Debye temperature, estimated Vickers hardness and formation energy of crystals that contain aluminium, a worked exercise

We begin with a table of 12 crystals that contain aluminium, giving the Debye temperature, estimated Vickers hardness and formation energy of each as calculated with PET-MAD-S 1.6+D3(BJ) in the program UPET 0.3.1.

```json
[
  {"crystal": "Al4GaInN6", "structure": "P1", "elastic Debye temperature (K)": 726, "estimated Vickers hardness (GPa)": 16.9, "formation energy (eV/atom)": -1.25},
  {"crystal": "Al3GaIn4Sb8", "structure": "I-4m2", "elastic Debye temperature (K)": 220, "estimated Vickers hardness (GPa)": 3.4, "formation energy (eV/atom)": -0.20},
  {"crystal": "Al5AsN4", "structure": "I-4", "elastic Debye temperature (K)": 758, "estimated Vickers hardness (GPa)": 15.2, "formation energy (eV/atom)": -1.22},
  {"crystal": "AlGaB2N4", "structure": "Amm2", "elastic Debye temperature (K)": 1054, "estimated Vickers hardness (GPa)": 27.8, "formation energy (eV/atom)": -0.96},
  {"crystal": "AlSb", "structure": "wurtzite", "elastic Debye temperature (K)": 272, "estimated Vickers hardness (GPa)": 4.1, "formation energy (eV/atom)": -0.22},
  {"crystal": "Al2B3As2P3", "structure": "Cm", "elastic Debye temperature (K)": 628, "estimated Vickers hardness (GPa)": 12.1, "formation energy (eV/atom)": -0.25},
  {"crystal": "AlGaIn2P4", "structure": "Pmm2", "elastic Debye temperature (K)": 357, "estimated Vickers hardness (GPa)": 5.8, "formation energy (eV/atom)": -0.47},
  {"crystal": "Al6Sb2As3P", "structure": "Pmm2", "elastic Debye temperature (K)": 358, "estimated Vickers hardness (GPa)": 5.6, "formation energy (eV/atom)": -0.46},
  {"crystal": "Al10GaBN12", "structure": "P1", "elastic Debye temperature (K)": 932, "estimated Vickers hardness (GPa)": 20.1, "formation energy (eV/atom)": -1.51},
  {"crystal": "Al3In3As2P4", "structure": "Cm", "elastic Debye temperature (K)": 341, "estimated Vickers hardness (GPa)": 5.4, "formation energy (eV/atom)": -0.49},
  {"crystal": "AlGaIn2Sb4", "structure": "I-42m", "elastic Debye temperature (K)": 218, "estimated Vickers hardness (GPa)": 3.5, "formation energy (eV/atom)": -0.20},
  {"crystal": "Al3AsP2", "structure": "Cm", "elastic Debye temperature (K)": 479, "estimated Vickers hardness (GPa)": 6.9, "formation energy (eV/atom)": -0.67}
]
```

Crystals with a higher estimated Vickers hardness tend, on the whole, to have a higher Debye temperature as well. Compare Al4GaInN6 with Al5AsN4: Al4GaInN6 has the higher estimated Vickers hardness, 16.9 GPa as against 15.2 GPa, and yet its Debye temperature (726 K) is lower than that of Al5AsN4 (758 K). If we group together the 4 crystals that contain nitrogen, their Debye temperatures average 868 K. The other crystals average 359 K. The Debye temperature is highest for AlGaB2N4 (1054 K) and lowest for AlGaIn2Sb4 (218 K).